The table lists the mean nearest-neighbour distance and electron affinity of 16 films with (110) faces, as calculated with PBEsol in SIESTA 5.4.2.

```
crystal	crystal structure	film	mean nearest-neighbour distance (Å)	electron affinity (eV)
RbBr(110)	rock salt	14.5 Å	3.351	1.15
CsTlICl(110)	P4mm	13.7 Å	3.128	1.79
TlBr(110)	rock salt	4.6 Å	3.064	2.08
LaNiBi(110)	half-Heusler	4.7 Å	2.497	2.31
YNiBi(110)	half-Heusler	9.0 Å	2.648	3.22
Sc2In3N5(110)	–	8 Å, Sc at the surface	2.194	3.29
MgScGa(110)	–	9 Å, Sc at the surface	2.734	3.44
MgTe2(110)	Pa-3	7.4 Å	2.819	3.84
GaAs(110)	zinc blende	8.0 Å	2.456	3.87
GaAgSe2(110)	I-42d	6.4 Å	2.441	4.30
ZnO(110)	zinc blende	8.1 Å	1.924	4.36
CdS(110)	zinc blende	12.5 Å	2.497	4.41
CdF2(110)	fluorite	3.9 Å	2.235	4.56
GaCuSe2(110)	I-42d	5.9 Å	2.394	4.71
NiS2(110)	Pa-3	3.9 Å	2.128	5.20
TiSnS4(110)	–	8 Å, S at the surface	2.400	5.44
```

The largest mean nearest-neighbour distance in the table is found for RbBr(110) (3.351 Å), the smallest for ZnO(110) (1.924 Å). Where the electron affinity is larger, the mean nearest-neighbour distance is, as a rule, smaller. Against this trend, the mean nearest-neighbour distance of CdS(110) (2.497 Å) is larger than that of Sc2In3N5(110) (2.194 Å), even though the electron affinity of CdS(110) (4.41 eV) is larger than that of Sc2In3N5(110) (3.29 eV). Although ZnO(110) and CdS(110) have almost equal electron affinities, 4.36 eV and 4.41 eV, their mean nearest-neighbour distances are clearly different, at 1.924 Å and 2.497 Å.